HSEsol calculations in the unnamed code give the maximum gap near the Fermi level and maximum atomic spin moment of the 6 point defects in crystals that contain tantalum listed here. These calculations use structures previously relaxed with PBEsol.

```
crystal     crystal structure                                      defect  max. gap near the Fermi level (eV)  max. spin moment of an atom (μB)
Ba4Ta2O9               P6_3/m                  Ti-doped, cell of 30 atoms                               4.770                              0.23
Li2TaNbO6                  R3  Li vacancy (site 1 of 2), cell of 39 atoms                               4.344                              0.17
TaAlO4                   C2/m                  Cl-doped, cell of 36 atoms                               4.256                              0.19
NaLiTaNbO6                 R3         Nb-on-Na antisite, cell of 40 atoms                               3.891                              0.82
MgTa2O6                Pmn2_1                Ta vacancy, cell of 35 atoms                               2.248                              0.95
Ba2ScTaO6              P4/mmm                Ba vacancy, cell of 29 atoms                               1.775                              0.34
```

The Ta vacancy in MgTa2O6 has the largest maximum atomic spin moment, 0.95 μB, and the Li vacancy in Li2TaNbO6 the smallest, 0.17 μB. Maximum gap near the Fermi level and maximum atomic spin moment tend to move in opposite directions, a larger maximum gap near the Fermi level mostly paired with a smaller maximum atomic spin moment. Exceptions exist. For Ti-doped Ba4Ta2O9, the maximum gap near the Fermi level is 4.770 eV and the maximum atomic spin moment 0.23 μB, for the Li vacancy in Li2TaNbO6 they are 4.344 eV and 0.17 μB, so the maximum gap near the Fermi level of Ti-doped Ba4Ta2O9 is larger while its maximum atomic spin moment is larger.